Calculated volume per atom and density of crystals that contain molybdenum

Below are 8 crystals that contain molybdenum with their volume per atom and density, as calculated in the unnamed code with PBEsol+D3(BJ). The mean atomic mass in the table comes straight from the formula, not from the calculations.

| crystal | volume per atom (Å³) | mean atomic mass (u) | density (g/cm³) |
|---|---|---|---|
| MoTe2 (P6_3/mmc) | 22.71 | 117.0 | 8.559 |
| Mo5Si3 (I4/mcm) | 13.66 | 70.5 | 8.571 |
| MoP (WC type) | 13.73 | 63.5 | 7.675 |
| MoS2 (P-3m1) | 15.81 | 53.4 | 5.602 |
| MoS2 (R3m) | 16.21 | 53.4 | 5.466 |
| MoS2 (P6_3/mmc) | 16.54 | 53.4 | 5.355 |
| MoS2 (R-3m) | 15.87 | 53.4 | 5.582 |
| MoSi2 (I4/mmm) | 12.88 | 50.7 | 6.537 |

On the whole, the density and the mean atomic mass go up together: a higher density tends to come with a higher mean atomic mass. MoSi2 and MoS2 (R3m) do not follow this. The density of MoSi2 is higher (6.537 g/cm³ versus 5.466 g/cm³), but its mean atomic mass of 50.7 u is lower than the 53.4 u of MoS2 (R3m). Although the atoms in MoS2 (R3m) are heavier than those in MoSi2, MoS2 (R3m) is less dense because each atom takes up more space: 16.21 Å³ compared with 12.88 Å³. MoTe2 and Mo5Si3 have nearly the same density (8.559 g/cm³ and 8.571 g/cm³), but clearly different mean atomic masses (117.0 u and 70.5 u).